Crystals of two elements: bulk modulus, density of states near the Fermi level and mean nearest-neighbour distance

Listed below are 9 crystals of two elements together with their bulk modulus, density of states near the Fermi level and mean nearest-neighbour distance. The values come from LDA calculations performed in GPAW 26.7.0.

| crystal | structure | bulk modulus (GPa) | DOS within 0.2 eV of the Fermi level (states/eV per atom) | mean nearest-neighbour distance (Å) |
|---|---|---|---|---|
| ScN | rock salt | 230 | 0.03 | 2.2108 |
| YB6 | Pm-3m | 187 | 0.12 | 1.8014 |
| HfC | rock salt | 269 | 0.14 | 2.2895 |
| NiSi2 | fluorite | 167 | 0.29 | 2.3195 |
| TiGe | rock salt | 129 | 0.31 | 2.5365 |
| AlPt | CsCl type | 212 | 0.33 | 2.6338 |
| AgMo3 | Cu3Au type | 257 | 0.60 | 2.7691 |
| LuPd3 | Cu3Au type | 175 | 0.63 | 2.8132 |
| WSe3 | ReO3 type | 88 | 0.68 | 2.4259 |

The largest mean nearest-neighbour distance in the table belongs to LuPd3 (2.8132 Å), and the smallest to YB6 (1.8014 Å). In general, the mean nearest-neighbour distance rises with the density of states near the Fermi level, though not in every case. One departure concerns WSe3 and AlPt. The density of states near the Fermi level is 0.68 states/eV per atom for WSe3 and 0.33 states/eV per atom for AlPt, while the mean nearest-neighbour distance is 2.4259 Å and 2.6338 Å respectively, so the mean nearest-neighbour distance of WSe3 is smaller despite the higher density of states near the Fermi level.